# Table of films with (001) faces with their ionisation energy, band gap, mean nearest-neighbour distance and surface energy

Here we compare 9 films with (001) faces by their ionisation energy, band gap, mean nearest-neighbour distance and surface energy. All values come from calculations with LDA in CP2K.

| crystal | crystal structure | film | ionisation energy (eV) | band gap (eV) | mean nearest-neighbour distance (Å) | surface energy (J/m²) |
|---|---|---|---|---|---|---|
| PbS(001) | rock salt | 14.6 Å | 4.37 | 0.508 | 2.776 | 0.36 |
| CdCl2(001) | Pnnm | 5.8 Å | 7.33 | 2.389 | 2.439 | 0.49 |
| TiO2(001) | I4_1/amd | 7.3 Å | 6.46 | 1.504 | 1.909 | 1.41 |
| MgF2(001) | rutile | 6.2 Å | 8.43 | 6.028 | 1.898 | 1.28 |
| AlGaInN3(001) | P2_1 | 9.8 Å | 6.38 | 1.688 | 1.886 | 2.19 |
| CaMoO4(001) | I4_1/a | 8.5 Å | 7.68 | 3.236 | 1.871 | 0.73 |
| AlGaO3(001) | C2/m | 11.1 Å | 7.01 | 1.930 | 1.773 | 1.57 |
| GeO2(001) | rutile | 4.3 Å | 7.05 | 0.724 | 1.756 | 2.73 |
| SiGeO4(001) | P2_1/c | 7.0 Å | 7.43 | 3.007 | 1.688 | 2.20 |

The smallest band gap belongs to PbS(001) (0.508 eV), the largest band gap to MgF2(001) (6.028 eV). The ionisation energy and the band gap tend to rise together: a higher ionisation energy usually comes with a larger band gap. Compare GeO2(001) with AlGaInN3(001): the ionisation energy is 7.05 eV for GeO2(001) and 6.38 eV for AlGaInN3(001), while the band gap is 0.724 eV and 1.688 eV. So the crystal with the higher ionisation energy here has the smaller band gap.